Computed minimum direct gap and effective electron mass for a set of crystals that contain germanium

The table lists the minimum direct gap and effective electron mass of 8 crystals that contain germanium, which I calculated with PBEsol in VASP 6.6.1. All structures come from an earlier relaxation with PBE. The mean atomic mass requires no calculation beyond the formula itself. Whether every crystal here can be made is not something these calculations show. Some of them exist only on paper.

| crystal | structure | minimum direct gap (eV) | electron mass (mₑ) | mean atomic mass (u) |
|---|---|---|---|---|
| Si2GeO6 | C222 | 4.5 | 0.54 | 24.98 |
| ZrGeO4 | P2_1/m | 3.8 | 1.24 | 37.98 |
| Zr3GeO8 | C222 | 3.6 | 1.57 | 39.52 |
| Ge2CO6 | C222 | 3.0 | 0.47 | 28.14 |
| MgZnGe2O6 | R3 | 2.8 | 0.26 | 33.09 |
| ZrTi2GeO8 | P2 | 2.6 | 1.04 | 32.30 |
| Zn2GeSnO6 | R3 | 1.1 | 0.18 | 41.81 |
| Ge5SnN8 | I-4 | 1.1 | 0.15 | 42.42 |

As a tendency, I see a larger effective electron mass in the crystals whose minimum direct gap is larger. An exception to this tendency: Si2GeO6 has a minimum direct gap of 4.5 eV, above the 3.6 eV of Zr3GeO8, but its effective electron mass (0.54 mₑ) is smaller than that of Zr3GeO8 (1.57 mₑ).